Films with (001) faces: mean nearest-neighbour distance and surface energy

The table lists 12 films with (001) faces. For each crystal it gives the mean nearest-neighbour distance and surface energy. All values were calculated with PET-MAD-S 1.6 in UPET 0.3.1.

```
crystal          crystal structure    film  mean nearest-neighbour distance (Å)  surface energy (J/m²)
TiSi2O6(001)                  C2/c  10.1 Å                               1.6381                  2.037
MgF2(001)                   rutile   4.5 Å                               1.8889                  1.272
InN(001)                 rock salt  11.6 Å                               2.3104                  0.950
RhSi(001)                   P2_1/c  10.2 Å                               2.3867                  1.603
NbWSi4(001)               I4_1/amd  16.0 Å                               2.5677                  2.065
HfMoSi(001)                   Pnma  12.2 Å                               2.5710                  2.704
BaTiAg2Se4(001)               I222  12.6 Å                               2.5718                  0.295
GaAu(001)                     Pnma   9.4 Å                               2.6143                  0.886
MgZn(001)                     C2/m   9.2 Å                               2.7210                  0.874
Cs2O(001)                     Pnnm  10.5 Å                               2.8334                  0.328
PbSe(001)                rock salt  18.5 Å                               2.8682                  0.202
In(001)                        fcc   7.0 Å                               3.3248                  0.371
```

The largest mean nearest-neighbour distance belongs to In(001), with 3.3248 Å. The smallest belongs to TiSi2O6(001), with 1.6381 Å. The surface energy mostly falls as the mean nearest-neighbour distance grows. A few crystals may break this pattern. HfMoSi(001) and MgF2(001) go against this tendency. HfMoSi(001) has the larger mean nearest-neighbour distance, 2.5710 Å against 1.8889 Å. Yet its surface energy is higher, 2.704 J/m² against 1.272 J/m². Another exception follows from NbWSi4(001) and InN(001). For NbWSi4(001), the mean nearest-neighbour distance is 2.5677 Å. For InN(001), it is 2.3104 Å. So NbWSi4(001) has the larger mean nearest-neighbour distance. The surface energy of NbWSi4(001), however, is higher: 2.065 J/m² against 0.950 J/m². HfMoSi(001) has a mean nearest-neighbour distance of 2.5710 Å, and BaTiAg2Se4(001) one of 2.5718 Å. These are nearly equal. The surface energy is 2.704 J/m² for HfMoSi(001) but 0.295 J/m² for BaTiAg2Se4(001).